**Crystals that contain germanium: computed net spin moment per atom, volume per atom and formation energy**

Listed are 18 crystals that contain germanium with their net spin moment per atom, volume per atom and formation energy, all calculated with PBE+U as implemented in VASP 6.6.1.

```
crystal       structure  net moment per atom (μB)  volume per atom (Å³)  formation energy (eV/atom)
BaVGe2O7           Cmcm                     0.091                  15.1                      -2.482
RbVGeO4          Pna2_1                     0.286                  18.1                      -2.246
NaCrGe2O6          C2/c                     0.300                  12.0                      -2.207
SrFe2Ge2O7         Cmcm                     0.000                  15.5                      -2.193
MgNiGeO4           Imma                     0.000                  10.6                      -2.189
SrMnGe2O7          Cmcm                     0.000                  14.3                      -2.155
Na2Fe2Ge2O7        Ama2                     0.000                  14.3                      -1.959
Na2Ni5Ge4O14        P-1                     0.080                  12.7                      -1.724
Eu2GeS4            P2_1                     2.000                  25.7                      -1.669
EuCu2GeSe4       P3_121                     0.875                  24.7                      -0.913
Eu2Y2Rh9Ge5        R-3m                     0.774                  17.7                      -0.794
Gd2Pd9Ge3          C2/c                     1.028                  17.1                      -0.718
Gd4Zn5Ge6        Cmc2_1                     1.875                  20.7                      -0.541
Ca3EuNi4Ge3        Cmcm                     0.641                  20.0                      -0.497
Eu3Si3Ge2         P-62c                     2.649                  25.2                      -0.420
Eu2Hg2RhGe5        Ibam                     1.419                  22.8                      -0.346
EuCo6Ge6           Cmcm                     0.532                  13.8                      -0.242
GdIr4Ge12          Im-3                     0.411                  19.3                      -0.204
```

Crystals with a larger net spin moment per atom mostly have a larger volume per atom as well, though not without exception. Compare NaCrGe2O6 with SrFe2Ge2O7: the net spin moment per atom is 0.300 μB against 0.000 μB, while the volume per atom is 12.0 Å³ against 15.5 Å³, so the volume per atom of NaCrGe2O6 is smaller despite its larger net spin moment per atom. Gd2Pd9Ge3 is also an exception: its net spin moment per atom of 1.028 μB is larger than the 0.641 μB of Ca3EuNi4Ge3, yet its volume per atom of 17.1 Å³ is smaller than that of Ca3EuNi4Ge3 (20.0 Å³). The 8 crystals that contain oxygen have a mean volume per atom of 14.1 Å³, the others one of 20.7 Å³. Eu2GeS4 has the largest volume per atom in the table (25.7 Å³), and MgNiGeO4 has the smallest volume per atom (10.6 Å³).